## Log entry: band gap, density and lattice parameter c of crystals of space group P-3m1

For 9 crystals of space group P-3m1 we now have band gap, density and lattice parameter c, calculated at the LDA+U level in VASP 6.6.1. They are all in the table.

| crystal | band gap (eV) | density (g/cm³) | c (Å) |
|---|---|---|---|
| Gd2O3 | 3.747 | 8.8 | 5.7738 |
| In2O3 | 0.800 | 7.7 | 5.9524 |
| La2O3 | 3.726 | 7.0 | 5.9496 |
| Y2O3 | 4.122 | 5.8 | 5.7069 |
| LiTiTe2 | 0.000 | 5.7 | 6.6919 |
| LiTiSe2 | 0.000 | 5.0 | 6.3598 |
| Sc2O3 | 3.410 | 4.3 | 5.4668 |
| LiTiO2 | 0.000 | 4.0 | 5.1287 |
| LiTiS2 | 0.000 | 3.2 | 6.0910 |

Of all crystals in the table, Gd2O3 has the highest density (8.8 g/cm³) and LiTiS2 the lowest density (3.2 g/cm³). On the whole, crystals with a higher density also have a larger band gap, though not every pair follows this.

Not every pair follows it. For In2O3 the density is 7.7 g/cm³ and for Y2O3 it is 5.8 g/cm³, but the band gap of In2O3 (0.800 eV) is smaller than that of Y2O3 (4.122 eV). For Y2O3 and LiTiTe2 the density is close, 5.8 g/cm³ against 5.7 g/cm³. The band gap is not: 4.122 eV against 0.000 eV.